### Formation energy, density and mean nearest-neighbour distance of crystals that contain aluminium: Calculated Values

The table lists the formation energy, density and mean nearest-neighbour distance of 13 crystals that contain aluminium, calculated with optB86b-vdW in VASP 6.6.1.

| crystal | structure | formation energy (eV/atom) | density (g/cm³) | mean nearest-neighbour distance (Å) |
|---|---|---|---|---|
| AlBN2 | P-6m2 | −0.566 | 2.5 | 1.663 |
| Zr3Al2W3C4 | P3m1 | −0.481 | 9.4 | 2.292 |
| Zn2AlAgS4 | I-42m | −0.881 | 4.0 | 2.319 |
| AlGa2Ag3S6 | P31m | −0.604 | 5.1 | 2.421 |
| Y3AlO | Pm-3m | −1.511 | 5.0 | 2.544 |
| AlAgTe2 | I-42d | −0.304 | 5.3 | 2.679 |
| AlW | Cmme | 0.098 | 11.1 | 2.680 |
| ThAl2Au2 | P4/nmm | −0.730 | 11.2 | 2.695 |
| AlGaIn2Sb4 | I-42m | −0.087 | 5.2 | 2.729 |
| TaAl3 | I4/mmm | −0.233 | 6.9 | 2.747 |
| Al7Cd | P4/mmm | 0.066 | 3.6 | 2.860 |
| Al7Sn | P4/mmm | 0.074 | 3.6 | 2.870 |
| Al7Pb | P4/mmm | 0.152 | 4.3 | 2.883 |

Where the mean nearest-neighbour distance is larger, the formation energy is usually higher too. Y3AlO and AlBN2 run against this tendency: Y3AlO has the larger mean nearest-neighbour distance (2.544 Å against 1.663 Å), yet its formation energy is lower, −1.511 eV/atom against −0.566 eV/atom. AlW and ThAl2Au2 have nearly the same mean nearest-neighbour distance, 2.680 Å and 2.695 Å, but clearly different formation energies: 0.098 eV/atom and −0.730 eV/atom. The mean nearest-neighbour distance ranges from 1.663 Å for AlBN2 to 2.883 Å for Al7Pb.

Such calculations leave open whether all of these crystals can be made. A few exist only on paper.